### Calculated formation energy and density of crystals of space group R3m that contain germanium

The table below lists the formation energy and density of 14 crystals of space group R3m that contain germanium, as calculated with PBE in VASP. No calculation is involved in the mean atomic mass, which is determined by the formula.

| crystal | formation energy (eV/atom) | mean atomic mass (u) | density (g/cm³) |
|---|---|---|---|
| BaHfGeCl | −0.7735 | 106 | 6.396 |
| Ge4TeS3 | −0.1585 | 64 | 4.359 |
| BeGeAs2 | −0.1220 | 58 | 4.717 |
| MgGeBiP | −0.0068 | 84 | 5.297 |
| SiGe9 | 0.0115 | 68 | 4.830 |
| Si5Ge3 | 0.0175 | 45 | 3.453 |
| Si3Ge7 | 0.0180 | 59 | 4.344 |
| Si8GeSn | 0.0774 | 42 | 3.128 |
| Si4Ge7Sn3 | 0.0876 | 70 | 4.595 |
| Si9Ge2Sn3 | 0.1313 | 54 | 3.768 |
| Ge2Sn3Pb9 | 0.2176 | 169 | 7.138 |
| ZrSiGe2 | 0.2475 | 66 | 4.352 |
| NbTlGeC | 0.3833 | 95 | 7.305 |
| TaGe2B | 0.5719 | 84 | 8.576 |

Within this set, the formation energy cannot be inferred from the density in any clear way. The lowest formation energy was calculated for BaHfGeCl, −0.7735 eV/atom, whereas TaGe2B reaches the highest formation energy in the set, 0.5719 eV/atom.